**Minimum optical phonon frequency and formation energy of crystals that contain tantalum**

Calculations with PET-OMat-S+D3(BJ) in UPET 0.3.1 gave the minimum optical phonon frequency and formation energy of the 14 crystals that contain tantalum listed here.

| crystal | structure | min. optical phonon at Γ (cm⁻¹) | formation energy (eV/atom) |
|---|---|---|---|
| TaNbP2 | Imm2 | 163 | -1.034 |
| TaReS4 | Pm | 127 | -0.982 |
| TaNb2P3 | Cm | 115 | -1.044 |
| TaBiC2 | R3m | 51 | 0.748 |
| TaGaC2 | P6_3mc | 50 | 0.322 |
| TaInC2 | P6_3mc | 44 | 0.512 |
| Ta3Al3N8 | Pm | 38 | -1.066 |
| TaBiCl8 | P2 | 27 | -1.468 |
| TaSbBr8 | P2/m | -37 | -0.988 |
| TaAsCl8 | P2 | -40 | -1.375 |
| TaAsBr8 | P2/m | -60 | -0.906 |
| TaSbCl8 | Cmmm | -85 | -1.263 |
| TaPBr8 | P2/m | -92 | -0.834 |
| Ta3B3N8 | Pm | -135 | -0.589 |

Sorting the crystals by minimum optical phonon frequency left their values of formation energy without any clear pattern. Down the group, the formation energy fell at every step: TaPBr8 -0.834 eV/atom, TaAsBr8 -0.906 eV/atom, TaSbBr8 -0.988 eV/atom. Taken separately, the 3 crystals that contain carbon averaged 0.527 eV/atom in formation energy, while the others averaged -1.050 eV/atom. TaBiC2 showed the highest formation energy in the table (0.748 eV/atom), while the lowest formation energy, -1.468 eV/atom, was found for TaBiCl8.

The phonon frequencies in the table were recorded with imaginary values shown as negative ones. Any such value indicated that the structure was unstable in this form.